Calculations with r2SCAN+D3(BJ) in the unnamed code gave the maximum atomic spin moment, gap between filled and empty levels and change in volume per atom of 11 point defects in crystals that contain silicon. The table below shows the results.

| crystal | crystal structure | defect | max. spin moment of an atom (μB) | gap between filled and empty levels (eV) | change in volume (%) |
|---|---|---|---|---|---|
| SiC | wurtzite | Au-doped, cell of 72 atoms | 0.43 | 0.000 | 1.28 |
| BaSi2 | P4_332 | Al-doped, cell of 48 atoms | 0.16 | 0.000 | 0.58 |
| SiS2 | P2_1/c | 12.5% In | 0.26 | 0.041 | 1.52 |
| CdCu2SiS4 | Pmn2_1 | Sb-doped, cell of 32 atoms | 0.18 | 0.197 | 3.30 |
| BeAg2SiS4 | I-4 | Sb-doped, cell of 40 atoms | 0.13 | 0.261 | 2.70 |
| YSiTe3 | P-31m | Sb-doped, cell of 30 atoms | 0.27 | 0.291 | -0.59 |
| ZrSiO4 | I4_1/amd | Sb-doped, cell of 48 atoms | 0.27 | 0.494 | 0.49 |
| HfSiO4 | I4_1/amd | Rh-doped, cell of 48 atoms | 0.55 | 0.623 | -0.23 |
| SrSiO3 | cubic perovskite | H-doped, cell of 40 atoms | 0.16 | 0.976 | 1.58 |
| TiSiO4 | P2_1 | 4.17% N | 0.55 | 1.294 | -0.72 |
| SiO2 | C2/c | H-doped, cell of 36 atoms | 0.14 | 2.232 | 1.25 |

The change in volume per atom and the maximum atomic spin moment tend to move in opposite directions. A larger change in volume per atom usually goes with a smaller maximum atomic spin moment. Compare Sb-doped CdCu2SiS4 and H-doped SiO2. The change in volume per atom is 3.30 % for Sb-doped CdCu2SiS4 and 1.25 % for H-doped SiO2. The maximum atomic spin moment is 0.18 μB for Sb-doped CdCu2SiS4 and 0.14 μB for H-doped SiO2. So Sb-doped CdCu2SiS4 has the larger change in volume per atom but the larger maximum atomic spin moment.